### Crystals that contain arsenic: calculated formation energies

For 10 crystals that contain arsenic, the formation energies were calculated with PBEsol using SIESTA 5.4.2, and the results are collected in the table. Unlike the other columns, the mean atomic mass did not come from the calculations. It followed directly from the formula.

```
crystal,mean atomic mass (u),formation energy (eV/atom)
MnAs (NiAs type),65,-0.1871
In7As3P4 (R3m),82,-0.2029
Na4Zn4Sb2AsP (I4mm),59,-0.3253
Ga3As2P (Imm2),65,-0.3467
Zr4As4C (I4/mmm),75,-0.3697
NbMoAs4 (Cm),81,-0.4019
YInPt2As (P4/nmm),134,-0.6369
Ca3In2As4 (Pnnm),72,-0.8703
Ba4As3 (I-43d),111,-1.2366
AuAsF4 (Pmn2_1),58,-1.3201
```

The highest formation energy in the table was found for MnAs (-0.1871 eV/atom), the lowest formation energy for AuAsF4 (-1.3201 eV/atom). No clear connection between the formation energy and the mean atomic mass was found in this set. Averaged over the 3 crystals that contain phosphorus, the formation energy was -0.2916 eV/atom. For the other crystals, the mean was -0.7175 eV/atom.